# Calculated minimum optical phonon frequency and density of crystals of space group P3m1 that contain phosphorus

In this exercise we work with 7 crystals of space group P3m1 that contain phosphorus, whose minimum optical phonon frequency and density were computed at the PBEsol level in VASP. The mean atomic mass is not a calculated result: it follows directly from the formula.

| crystal | mean atomic mass (u) | min. optical phonon at Γ (cm⁻¹) | density (g/cm³) |
|---|---|---|---|
| GaTlAsP | 95.00 | 36.9 | 6.36 |
| GaBiAsP | 96.15 | 26.9 | 5.92 |
| In3P2N | 70.07 | 44.9 | 5.31 |
| Ga8As7P | 69.58 | 32.1 | 5.18 |
| Ga3P2N | 47.52 | 70.0 | 4.62 |
| YGaP2 | 55.14 | 37.1 | 3.65 |
| Al3P2N | 26.15 | 86.8 | 2.58 |

Next, set minimum optical phonon frequency against mean atomic mass. On the whole, the crystals with a higher minimum optical phonon frequency are those with a lower mean atomic mass. Compare GaTlAsP with Ga8As7P. With 36.9 cm⁻¹ against 32.1 cm⁻¹, GaTlAsP has the higher minimum optical phonon frequency, and still its mean atomic mass is higher: 95.00 u against 69.58 u.